### Computed values of volume per atom and density, crystals of space group P2/m

We ran PET-OMat-S calculations in UPET for 15 crystals of space group P2/m. The table gives the resulting volume per atom and density for each of them.

```
crystal      volume per atom (Å³)  density (g/cm³)
TaW                         17.09            17.72
TaNbW2                      17.08            15.59
Hf2TiN3                     11.08            11.16
HfTiTaNbN4                  10.83            10.66
CuAu3Sn4                    22.79            10.28
In6CoCu2Au3                 21.12             9.60
CoNi                        10.80             9.04
Fe5Co2Ni3                   11.23             8.48
Fe3NiAs8                    15.52             7.36
TiTa2VO8                    11.70             6.96
SrEuO2                      17.02             6.62
MnNiO2                      10.47             5.78
Sc7GaN8                     11.35             4.54
BaCaMg4As4                  25.83             3.69
CaBrCl                      31.71             2.71
```

There is no clear connection between the density and the volume per atom of these crystals. We use density = 1.6605 × (mean atomic mass in u) / (volume per atom in Å³), which gives the density in g/cm³.